# Calculated density and volume per atom of crystals of space group Cm

For 10 crystals of space group Cm, we calculated the density and volume per atom with PBE, using CP2K. The results are collected in the table below.

| crystal | density (g/cm³) | volume per atom (Å³) |
|---|---|---|
| AlBN2 | 3.096 | 8.825 |
| Si5Ge3Sn4 | 4.134 | 27.886 |
| Ga8As7P | 4.899 | 23.583 |
| Ga3InSb2As2 | 5.217 | 28.543 |
| TaVO5 | 5.605 | 13.199 |
| Ga3InN4 | 6.088 | 12.956 |
| Nb4C4N | 6.580 | 12.161 |
| HfPt2TeSe3S2 | 7.256 | 25.360 |
| TaBi2SbO8 | 8.226 | 14.276 |
| AlBi3O6 | 8.239 | 15.115 |

AlBi3O6 has the highest density in the table, 8.239 g/cm³, and AlBN2 the lowest, 3.096 g/cm³. In this table, the volume per atom and the density show no clear relation. To get the density, divide the mean atomic mass in u by the volume per atom in Å³, then multiply by 1.6605 to convert to g/cm³.